### Calculated substitution energy and change in volume per atom of nitrogen-doped crystals

Calculated values of substitution energy and change in volume per atom for 8 nitrogen-doped crystals are collected in the table. All calculations used SevenNet-l3i5+D3(BJ) and were run in SevenNet 0.13.0.

| crystal | crystal structure | defect | substitution energy (eV) | change in volume (%) |
|---|---|---|---|---|
| SiC | P6_3mc | N-doped, cell of 32 atoms | -1.1 | -0.3 |
| MgZnO2 | Pmmn | N-doped, −2% biaxial strain in the (010) plane, cell of 32 atoms | 4.1 | 0.0 |
| MgZnGe2O6 | R3 | N-doped, cell of 40 atoms | 4.7 | 0.7 |
| BaTiO3 | Amm2 | N-doped, cell of 30 atoms | 5.0 | 0.2 |
| LaClO | P4/nmm | N-doped, cell of 24 atoms | 5.2 | 0.5 |
| K6Si2O7 | P2_1/c | N-doped, cell of 30 atoms | 5.2 | 1.4 |
| Ba2SrHf3O9 | Cmmm | N-doped, cell of 30 atoms | 5.3 | 0.7 |
| Y2SiGeO7 | Cm | N-doped, cell of 33 atoms | 5.4 | 0.8 |

Among these crystals, the change in volume per atom is largest for N-doped K6Si2O7 (1.4 %) and smallest for N-doped SiC (-0.3 %). Ordered by substitution energy, the crystals fall roughly into the same order of change in volume per atom. One departure from this trend concerns N-doped LaClO and N-doped MgZnGe2O6. Although the substitution energy of N-doped LaClO is higher (5.2 eV versus 4.7 eV), its change in volume per atom is smaller (0.5 % versus 0.7 %). The substitution energy is 5.2 eV for N-doped K6Si2O7 and 5.3 eV for N-doped Ba2SrHf3O9, nearly equal, whereas the change in volume per atom is clearly different at 1.4 % and 0.7 % respectively.

All defects are taken as neutral, with energies for atoms exchanged with the pure elements.